### Maximum shift of a host atom and defect formation energy of point defects in crystals that contain silicon

Here are 6 point defects in crystals that contain silicon. For each one the table gives the maximum shift of a host atom and defect formation energy. These are calculated values, from LDA runs in VASP.

```
crystal     crystal structure                                                      defect  max. shift of a host atom (Å)  defect formation energy (eV)
Sr4SiIBr3               P-43m                                Br vacancy, cell of 35 atoms                          1.190                         3.544
Mg2SiSnN4                 I-4                  Mg vacancy (site 1 of 2), cell of 31 atoms                          0.198                         6.193
SiSn                     Imm2           Si-on-Sn antisite (site 3 of 3), cell of 30 atoms                          0.195                        −0.342
Co4Si3Ge                   R3  Co vacancy (next to 6 Co, 1 Ge and 6 Si), cell of 31 atoms                          0.107                         1.636
ZrHf2TiSi8                 Pm           Ti-on-Hf antisite (site 2 of 2), cell of 24 atoms                          0.054                         0.102
WMo2Si6                  C222                          Mo-on-W antisite, cell of 36 atoms                          0.007                        −0.541
```

The Br vacancy in Sr4SiIBr3 has the largest maximum shift of a host atom in the table, at 1.190 Å. The Mo-on-W antisite in WMo2Si6 has the smallest maximum shift of a host atom, at 0.007 Å. Compare the maximum shift of a host atom with the defect formation energy. In most cases the crystal whose maximum shift of a host atom is larger also has the higher defect formation energy. The Br vacancy in Sr4SiIBr3 is an exception. Its maximum shift of a host atom is larger than that of the Mg vacancy in Mg2SiSnN4 (1.190 Å against 0.198 Å). Yet its defect formation energy is lower: 3.544 eV against 6.193 eV. The Mg vacancy in Mg2SiSnN4 and the Si-on-Sn antisite in SiSn have almost the same maximum shift of a host atom: 0.198 Å and 0.195 Å. Their defect formation energy differs clearly, 6.193 eV against −0.342 eV. All defects here are neutral. Atoms are exchanged with the pure elements when computing their energies.